## Crystals of four elements and their band gap, density and effective electron mass

We calculated the band gap, density and effective electron mass of 9 crystals of four elements with OFR2, using VASP 6.6.1, and collected the results in the table.

| crystal | band gap (eV) | density (g/cm³) | electron mass (mₑ) |
|---|---|---|---|
| YScC3N6 (Cm) | 2.08 | 3.3 | 0.883 |
| ScCdPS (R3m) | 1.98 | 3.6 | 0.263 |
| Cu2HgSiS4 (I-42m) | 0.51 | 5.3 | 0.142 |
| Nb2GaInO8 (P2) | 3.23 | 6.1 | 1.316 |
| Ba2TaAsO6 (Fm-3m) | 2.25 | 7.4 | 0.652 |
| Nb2Co2SiGe (P-4m2) | 1.04 | 7.6 | 0.250 |
| LiTa2AgO6 (R3) | 2.33 | 8.3 | 1.010 |
| Bi4TeSO4 (Cmmm) | 0.39 | 9.4 | 0.164 |
| Zr4PdPt3Ge4 (P-43m) | 1.04 | 9.7 | 0.962 |

Where the effective electron mass is larger, the band gap is usually larger too. An exception is Zr4PdPt3Ge4: its effective electron mass is larger than that of Ba2TaAsO6 (0.962 mₑ against 0.652 mₑ), yet its band gap is smaller (1.04 eV against 2.25 eV). Mean effective electron mass: 0.190 mₑ for the 3 crystals that contain sulfur, 0.846 mₑ for all others. Nb2GaInO8 has the largest effective electron mass, 1.316 mₑ, and Cu2HgSiS4 the smallest, 0.142 mₑ.